# Table of lattice parameter a, Fermi velocity, formation energy and maximum zone-centre phonon frequency without LO shift for crystals with the Heusler structure that contain gold

Using the unnamed code with PBEsol, I obtained lattice parameter a, Fermi velocity, formation energy and maximum zone-centre phonon frequency without LO shift for 6 crystals with the Heusler structure that contain gold. These are listed in the table.

\begin{tabular}{lrrrr}
\hline
crystal & a (Å) & mean Fermi velocity (×10⁵ m/s) & formation energy (eV/atom) & max. phonon at Γ, no LO shift (cm⁻¹) \\
\hline
AuPd2Sn & 6.410 & 9.30 & -0.407 & 161.62 \\
ScZn2Au & 6.316 & 6.58 & -0.493 & 249.91 \\
Zn2AgAu & 6.240 & 14.30 & -0.166 & 155.84 \\
Zn2CuAu & 6.063 & 13.72 & -0.152 & 171.54 \\
Al2CoAu & 6.008 & 5.13 & -0.351 & 297.86 \\
AlCu2Au & 6.008 & 12.37 & -0.196 & 240.50 \\
\hline
\end{tabular}

In most cases a higher Fermi velocity goes along with a lower maximum zone-centre phonon frequency without LO shift. Zn2CuAu and AuPd2Sn are an exception. Zn2CuAu has the higher Fermi velocity (13.72 ×10⁵ m/s against 9.30 ×10⁵ m/s). Yet its maximum zone-centre phonon frequency without LO shift is higher, at 171.54 cm⁻¹ against 161.62 cm⁻¹. The highest maximum zone-centre phonon frequency without LO shift in the table belongs to Al2CoAu (297.86 cm⁻¹), the lowest to Zn2AgAu (155.84 cm⁻¹).